**Calculated minimum direct gap, electron affinity and ionisation energy for films with (11-20) faces**

Here are 14 films with (11-20) faces with their minimum direct gap, electron affinity and ionisation energy. The values come from r2SCAN calculations run in the unnamed code.

| crystal | crystal structure | film | minimum direct gap (eV) | electron affinity (eV) | ionisation energy (eV) |
|---|---|---|---|---|---|
| Al3GaO6(11-20) | R-3 | 7.3 Å | 3.88 | 4.189 | 8.046 |
| Al3As2P(11-20) | P3m1 | 7.9 Å | 1.76 | 4.173 | 5.763 |
| Al4GaAs4P(11-20) | R3m | 8.0 Å | 1.80 | 4.118 | 5.622 |
| In3AsP2(11-20) | P3m1 | 4.3 Å | 2.11 | 3.494 | 5.513 |
| K2SeBr2O5(11-20) | – | 12 Å, Se at the surface | 2.69 | 3.441 | 6.107 |
| Al3InSb3As(11-20) | R3m | 4.3 Å | 1.29 | 3.400 | 4.426 |
| Sr3Ge2PbCl12(11-20) | – | 8 Å, Ge at the surface | 3.59 | 3.093 | 6.686 |
| KHgAs(11-20) | P6_3/mmc | 9.0 Å | 1.05 | 2.936 | 3.981 |
| Si3Ge(11-20) | R3m | 3.9 Å, H-capped | 2.39 | 2.810 | 5.201 |
| Sc2SeC(11-20) | R3m | 5.7 Å | 1.01 | 2.681 | 3.694 |
| NaBiS2(11-20) | R-3m | 4.0 Å | 2.87 | 2.425 | 5.074 |
| CuScO2(11-20) | P6_3/mmc | 4.8 Å | 2.29 | 1.887 | 4.151 |
| LiCuS(11-20) | P6_3/mmc | 3.9 Å | 2.72 | 1.473 | 4.197 |
| CaClF(11-20) | P6_3/mmc | 9.8 Å | 5.74 | 1.040 | 6.783 |

The ionisation energy ranges from 3.694 eV for Sc2SeC(11-20) up to 8.046 eV for Al3GaO6(11-20). Broadly, the crystals with a higher ionisation energy are the ones with a larger minimum direct gap, though there are exceptions.

A case that breaks the pattern is Al3As2P(11-20). Its ionisation energy is higher than that of LiCuS(11-20) (5.763 eV vs. 4.197 eV), and still its minimum direct gap is smaller, 1.76 eV against 2.72 eV for LiCuS(11-20). Al4GaAs4P(11-20) and NaBiS2(11-20) are another exception: Al4GaAs4P(11-20) has the higher ionisation energy (5.622 eV against 5.074 eV), but its minimum direct gap is smaller (1.80 eV against 2.87 eV). With 6.686 eV and 6.783 eV, Sr3Ge2PbCl12(11-20) and CaClF(11-20) are almost level in ionisation energy. Their minimum direct gap is another matter: 3.59 eV against 5.74 eV.